## Crystals of space group R-3m: mean nearest-neighbour distance and Poisson's ratio

This page lists the mean nearest-neighbour distance and Poisson's ratio of 17 crystals of space group R-3m. I calculated all values with SevenNet-l3i5 in SevenNet.

<table>
<tr><th>crystal</th><th>mean nearest-neighbour distance (Å)</th><th>Poisson's ratio</th></tr>
<tr><td>CaCN2</td><td>1.5478</td><td>0.3551</td></tr>
<tr><td>Mg2Al3GaO8</td><td>1.9492</td><td>0.2865</td></tr>
<tr><td>MgPtO2</td><td>1.9496</td><td>0.3438</td></tr>
<tr><td>MgZn3Si4N8</td><td>2.0005</td><td>0.3547</td></tr>
<tr><td>Ge3Sn3N8</td><td>2.0067</td><td>0.2607</td></tr>
<tr><td>AlGa3Ag4O8</td><td>2.0130</td><td>0.3542</td></tr>
<tr><td>InAgO2</td><td>2.1391</td><td>0.3821</td></tr>
<tr><td>YAgO2</td><td>2.1423</td><td>0.3756</td></tr>
<tr><td>Hf2Ti6C5</td><td>2.1443</td><td>0.2822</td></tr>
<tr><td>MnCdO2</td><td>2.2906</td><td>0.3328</td></tr>
<tr><td>Zr2Hf2C3N</td><td>2.2971</td><td>0.2502</td></tr>
<tr><td>Ta2BP</td><td>2.3489</td><td>0.3398</td></tr>
<tr><td>LaTaS2O2</td><td>2.4402</td><td>0.3629</td></tr>
<tr><td>Mn3Fe3Ge2</td><td>2.4657</td><td>0.3369</td></tr>
<tr><td>TiSn3S8</td><td>2.5205</td><td>0.2722</td></tr>
<tr><td>CuIr</td><td>2.6655</td><td>0.3611</td></tr>
<tr><td>Ge2SeS</td><td>2.7643</td><td>0.2573</td></tr>
</table>

Knowing the mean nearest-neighbour distance of a crystal here tells you little about its Poisson's ratio. For YAgO2 the mean nearest-neighbour distance is 2.1423 Å and for Hf2Ti6C5 it is 2.1443 Å, nearly the same, while the Poisson's ratio is 0.3756 for YAgO2 and 0.2822 for Hf2Ti6C5. Mean nearest-neighbour distance ranges from 1.5478 Å for CaCN2 up to 2.7643 Å for Ge2SeS.